### Values of effective electron mass, lattice parameter a and formation energy for a set of crystals of space group Pmmn

For 6 crystals of space group Pmmn, I calculated the effective electron mass, lattice parameter a and formation energy with LDA in VASP, and the results are in the table below. The mean atomic mass in the table is not a calculated result. It follows directly from the formula.

\begin{tabular}{lrrrr}
\hline
crystal & electron mass (mₑ) & mean atomic mass (u) & a (Å) & formation energy (eV/atom) \\
\hline
ScInN2 & 0.66 & 47 & 3.221 & -1.14 \\
ZrGeO4 & 0.29 & 38 & 3.381 & -2.73 \\
ZrTiO4 & 0.86 & 34 & 3.444 & -3.57 \\
ZrHfO4 & 0.84 & 56 & 3.545 & -3.93 \\
K2PtSeS & 0.47 & 77 & 3.652 & -0.99 \\
Nb2O5 & 0.52 & 38 & 3.797 & -3.04 \\
\hline
\end{tabular}

In terms of effective electron mass, the range runs from 0.29 mₑ for ZrGeO4 up to 0.86 mₑ for ZrTiO4. Broadly speaking, a crystal with a higher formation energy has a smaller effective electron mass, but the pattern is not strict. Against this, ScInN2 has a higher formation energy than ZrGeO4 (−1.14 eV/atom against −2.73 eV/atom), while its effective electron mass is larger: 0.66 mₑ against 0.29 mₑ.